Below are the density of states near the Fermi level and Debye temperature of 11 crystals of space group P4/nmm. They come from PBE calculations in the unnamed plane-wave code.

\begin{tabular}{lrr}
\hline
crystal & DOS within 0.2 eV of the Fermi level (states/eV per atom) & elastic Debye temperature (K) \\
\hline
LaZnSbS & 0.13 & 164 \\
ZrCoP2 & 0.64 & 509 \\
HfTiN2 & 0.40 & 605 \\
ZrSnTe & 0.26 & 301 \\
ZrSiTe & 0.25 & 273 \\
MoSiAs & 0.59 & 459 \\
ZrHfN2 & 0.31 & 556 \\
WSiAs & 0.52 & 372 \\
ZrNiP2 & 0.44 & 493 \\
ScHfN2 & 0.23 & 627 \\
HfTaN & 0.47 & 322 \\
\hline
\end{tabular}

For Debye temperature, ScHfN2 stands at the top with 627 K. LaZnSbS stands at the bottom with 164 K. We find no clear link between density of states near the Fermi level and Debye temperature in these crystals. The 4 crystals that contain hafnium have a mean Debye temperature of 528 K. The others have a mean of 367 K.